# Computed gap between filled and empty levels, defect formation energy and outward shift of the neighbours across oxygen vacancies

Below are 12 oxygen vacancies with their gap between filled and empty levels, defect formation energy and outward shift of the neighbours. All values were calculated in the unnamed plane-wave code at the PBEsol level.

```
crystal     crystal structure                                                    defect  gap between filled and empty levels (eV)  defect formation energy (eV)  mean outward shift of neighbours (Å)
K3NbO8                  I-42m                 O vacancy (3-fold site), cell of 23 atoms                                     2.736                        −0.002                                  −0.8
CaCl2O4                     –                        O vacancy, sheet, cell of 27 atoms                                     2.688                         0.473                                  −0.6
SiCO4                      P2                 O vacancy (site 2 of 6), cell of 35 atoms                                     5.057                         4.496                                  −0.2
Ti3PbO8                  Cmmm  O vacancy (next to 1 O, 1 Pb and 2 Ti), cell of 23 atoms                                     1.570                         1.237                                  −0.2
SnO2                 P4_2/mnm                               O vacancy, cell of 23 atoms                                     1.069                         1.489                                  −0.1
MgSb2O6              P4_2/mnm                 O vacancy (site 2 of 2), cell of 35 atoms                                     0.540                         3.735                                   0.0
TaNbO5                     Pm       O vacancy (next to 1 Nb and 2 Ta), cell of 27 atoms                                     0.049                         5.814                                   0.0
K2NbSbO6                 Pmm2                 O vacancy (site 5 of 5), cell of 39 atoms                                     0.000                         3.150                                   0.0
MgZnSn2O6                  R3                 O vacancy (site 1 of 2), cell of 39 atoms                                     1.569                         3.857                                   0.0
La3YO6                   P3m1                 O vacancy (site 5 of 6), cell of 39 atoms                                     0.688                         6.469                                   0.1
Al2Cd3SnO8                 Cm                 O vacancy (site 8 of 8), cell of 27 atoms                                     1.209                         2.142                                   0.3
WMoO6                  P4/nmm                O vacancy (next to 1 Mo), cell of 31 atoms                                     0.000                         2.310                                   0.6
```

Of all entries, the O vacancy in WMoO6 shows the largest outward shift of the neighbours (0.6 Å) and the O vacancy in K3NbO8 the smallest (−0.8 Å). The outward shift of the neighbours broadly runs against the gap between filled and empty levels: a larger gap between filled and empty levels usually comes with a smaller outward shift of the neighbours. The O vacancy in Al2Cd3SnO8 goes against this: its gap between filled and empty levels is larger than that of the O vacancy in TaNbO5 (1.209 eV against 0.049 eV), yet its outward shift of the neighbours of 0.3 Å is larger than the 0.0 Å of the O vacancy in TaNbO5. Note on defects: neutral, and energies for atoms swapped with the pure elements.